The table below lists maximum atomic spin moment and density of states near the Fermi level for 17 films that contain boron. All values were calculated with PBEsol in GPAW.

| crystal | crystal structure | film | max. spin moment of an atom (μB) | DOS within 0.2 eV of the Fermi level (states/eV per atom) |
|---|---|---|---|---|
| MnAl2B6(10-11) | – | 12 Å, Mn at the surface | 2.838 | 0.30 |
| Mn2GaB(010) | Pmn2_1 | 19.4 Å | 2.665 | 0.65 |
| MnFeCo2B4(010) | – | 8 Å, Mn at the surface | 2.652 | 0.68 |
| MnFeB2(100) | Pmn2_1 | 5.9 Å | 2.619 | 0.52 |
| Fe3NiB2(110) | Fmm2 | 7.2 Å | 2.601 | 0.68 |
| FeCoB(010) | Ima2 | 7.5 Å | 2.544 | 0.84 |
| MnFe3B4(001) | – | 8 Å, Mn at the surface | 2.513 | 0.64 |
| Mn2AlB2(100) | Cmmm | 8.6 Å | 2.445 | 0.65 |
| Fe2B(100) | I4/mcm | 7.5 Å | 2.431 | 0.93 |
| Mn3BP2(100) | – | 8 Å, B at the surface | 2.022 | 0.72 |
| FeNiB2(010) | Pmc2_1 | 3.9 Å | 1.756 | 0.53 |
| Fe3CoB4(001) | – | 8 Å, Co at the surface | 1.751 | 0.70 |
| Fe3NiB4(001) | – | 8 Å, Ni at the surface | 1.709 | 0.68 |
| FeCoMoB4(001) | – | 12 Å, Fe at the surface | 1.536 | 0.35 |
| Ta2FeNiB4(001) | – | 8 Å, Fe at the surface | 1.351 | 0.48 |
| FeB4(001) | Pnnm | 9.0 Å | 0.802 | 0.26 |
| CrB2(11-20) | – | 7 Å, Cr at the surface | 0.621 | 0.61 |

In this table, the density of states near the Fermi level and the maximum atomic spin moment show no clear relation. At the two ends of the maximum atomic spin moment range sit MnAl2B6(10-11), with 2.838 μB, and CrB2(11-20), with 0.621 μB. For the 7 crystals that contain manganese, the maximum atomic spin moment averages 2.536 μB. The other crystals average 1.710 μB.